For 8 crystals that contain silicon, we calculated the densities of states near the Fermi level with LDA, using GPAW, and gathered the results in the table. The atomic positions and cell shapes come from an earlier relaxation with PBEsol. The mean atomic mass is simply worked out from the formula, not calculated like the other properties.

| crystal | DOS within 0.2 eV of the Fermi level (states/eV per atom) | mean atomic mass (u) |
|---|---|---|
| Ti2SiGe (C2/m) | 0.514 | 49 |
| TiSi (Cmmm) | 0.573 | 38 |
| Ti2SiSn (Pmmm) | 0.661 | 61 |
| TiIrRu2Si4 (Pm) | 0.421 | 69 |
| Ti2Si3Ge (C2) | 0.363 | 42 |
| ZrTi2NbSi4 (Cmmm) | 0.577 | 49 |
| Si5GeC4 (P3m1) | 0.135 | 26 |
| W2MoSi5Ge (Cm) | 0.106 | 75 |

Ti2SiSn has the highest density of states near the Fermi level in the table, at 0.661 states/eV per atom, and W2MoSi5Ge the lowest, at 0.106 states/eV per atom. In this set, the mean atomic mass does not follow the density of states near the Fermi level in any obvious way. Averaged over the 4 crystals that contain germanium, the density of states near the Fermi level is 0.280 states/eV per atom. Averaged over all the others, it is 0.558 states/eV per atom.